### Calculated elastic constant C44, electron–phonon coupling constant, bulk modulus and basal-plane phonon-limited resistivity at 300 K for crystals of space group P-3m1

Calculated data: elastic constant C44, electron–phonon coupling constant, bulk modulus and basal-plane phonon-limited resistivity at 300 K of 10 crystals of space group P-3m1. Method: PBEsol. Program: unnamed code.

```
crystal   C44 (GPa)  electron–phonon coupling λ  bulk modulus (GPa)  basal-plane phonon-limited resistivity at 300 K (μΩ cm)
In3Rh2           39                        0.42               132.0                                                       14
TiAl2Ru3        106                        0.27               225.8                                                       14
Al2CuRu3         91                        0.50               227.2                                                       24
Ta2Nb4C3         73                        0.29               245.5                                                       27
NbMo2           125                        0.27               247.3                                                        4
TaMo2           122                        0.25               257.3                                                        5
HfTi2CN2        205                        0.53               265.6                                                       14
TiTaN2          216                        0.50               312.7                                                       19
TiNbN2          118                        0.58               315.9                                                       61
WMo3N4          233                        0.64               390.1                                                       11
```

Elastic constant C44 and bulk modulus tend to rise together. Where the elastic constant C44 is higher, the bulk modulus is mostly higher. An example that breaks the trend is TiAl2Ru3, whose elastic constant C44 of 106 GPa is higher than the 73 GPa of Ta2Nb4C3, but whose bulk modulus of 225.8 GPa is lower than the 245.5 GPa of Ta2Nb4C3.